**Fermi velocities of crystals of space group P3m1**

Using SCAN in VASP 6.6.1, the Fermi velocities were calculated for 10 crystals of space group P3m1, and the results are tabulated below. Before the calculations, the structures were relaxed using r2SCAN. The mean atomic mass is fixed by the formula and does not depend on the calculations.

\begin{tabular}{lrr}
\hline
crystal & mean Fermi velocity (×10⁵ m/s) & mean atomic mass (u) \\
\hline
TiMoN2 & 2.50 & 42.96 \\
HfMoCN & 3.53 & 75.11 \\
TaNbCN & 3.95 & 74.97 \\
In2CO & 4.40 & 64.41 \\
InBSb2 & 4.63 & 92.29 \\
InAuSb2 & 6.57 & 138.83 \\
Ag2PdSn & 7.15 & 110.22 \\
CuAg2Sn & 9.72 & 99.50 \\
Ag2AuSn & 10.35 & 132.85 \\
InAg2Au & 11.38 & 131.88 \\
\hline
\end{tabular}

Values of Fermi velocity range from 2.50 ×10⁵ m/s for TiMoN2 to 11.38 ×10⁵ m/s for InAg2Au. On the whole, the Fermi velocity rises with the mean atomic mass.

For HfMoCN and In2CO the order is different: HfMoCN has the higher mean atomic mass (75.11 u versus 64.41 u), while its Fermi velocity (3.53 ×10⁵ m/s) is lower than that of In2CO (4.40 ×10⁵ m/s). The mean Fermi velocity is 9.65 ×10⁵ m/s over the 4 crystals that contain silver and 4.26 ×10⁵ m/s over the remainder.